What follows is a table of 17 point defects in crystals that contain silicon with their density of states near the Fermi level and distance to the site's neighbours. None of the values is measured. All were calculated at the PBE level using VASP.

\begin{tabular}{lrrrr}
\hline
crystal & crystal structure & defect & DOS within 0.4 eV of the Fermi level (states/eV per atom) & mean distance to neighbours (Å) \\
\hline
MnSi2 & I4/mcm & As-doped, cell of 24 atoms & 0.705 & 2.4701 \\
Ti2PtIrSi4 & Pm & 12.5\% Sc & 0.490 & 2.6931 \\
NbWSi4 & C2/m & 4.17\% Ga & 0.282 & 2.6903 \\
TiSi & Pnma & Bi-doped, cell of 32 atoms & 0.455 & 2.7596 \\
TaSiAs & P4/nmm & 25\% Zr & 0.259 & 2.7503 \\
ZrNbSi2 & Pmc2\_1 & 25\% Sc & 0.452 & 2.7191 \\
HfTi3Si8 & Amm2 & 6.25\% In & 0.295 & 2.8781 \\
Ti2NbVSi8 & Pmm2 & 6.25\% Ge & 0.453 & 2.6307 \\
Si3GeSnC3 & P3m1 & Ga-doped, cell of 32 atoms & 0.131 & 1.9410 \\
Si3C & P3m1 & 11.1\% P & 0.202 & 2.3587 \\
Zr2HfTiSi4 & Pm & 25\% Nb & 0.377 & 2.6867 \\
Ta3Mo3Si2C4 & P-3m1 & 11.1\% V & 0.550 & 2.0525 \\
TiNiSi & P4/nmm & 12.5\% V & 0.675 & 2.6656 \\
SiGe4Sn3 & P-43m & 6.25\% P & 0.138 & 2.5939 \\
NbSiC2 & P3m1 & N-doped, cell of 32 atoms & 0.317 & 1.9733 \\
NiSi & P2\_13 & 12.5\% In & 0.374 & 2.6102 \\
CoSi2 & fluorite & Ga-doped, cell of 24 atoms & 0.409 & 2.3858 \\
\hline
\end{tabular}

No crystal in the table exceeds As-doped MnSi2 in density of states near the Fermi level, which reaches 0.705 states/eV per atom there, and none falls below Ga-doped Si3GeSnC3, at 0.131 states/eV per atom. Between the density of states near the Fermi level and the distance to the site's neighbours there is no clear relation in this table.